## Volumes per atom of crystals of space group F-43m from calculation

We calculate the volumes per atom of 11 crystals of space group F-43m with PBE, using the unnamed code, and collect the results in the table below. Note the difference in origin: the calculations give the other values, while the formula gives the mean atomic mass. Volumes from PBE tend to come out a little too large, which makes the densities a little too low.

| crystal | volume per atom (Å³) | mean atomic mass (u) |
|---|---|---|
| MoH6 | 7.55 | 14.6 |
| AlO2 | 9.73 | 19.7 |
| Li2GaC6 | 12.03 | 17.3 |
| RuMoB4 | 14.45 | 40.0 |
| RuSi4 | 15.93 | 42.7 |
| KBaCeBiO6 | 16.30 | 62.2 |
| W4Sn | 21.47 | 170.8 |
| YTl4P | 28.34 | 156.2 |
| La4ZrO | 37.69 | 110.5 |
| HfMoTe5 | 41.87 | 130.3 |
| CsI4 | 52.96 | 128.1 |

The volume per atom ranges from 7.55 Å³ for MoH6 up to 52.96 Å³ for CsI4. Sort the table by mean atomic mass, and the volume per atom mostly increases along with it. W4Sn and CsI4 go against the tendency. The mean atomic mass of W4Sn is higher (170.8 u, compared with 128.1 u), and still its volume per atom is smaller: 21.47 Å³ compared with 52.96 Å³.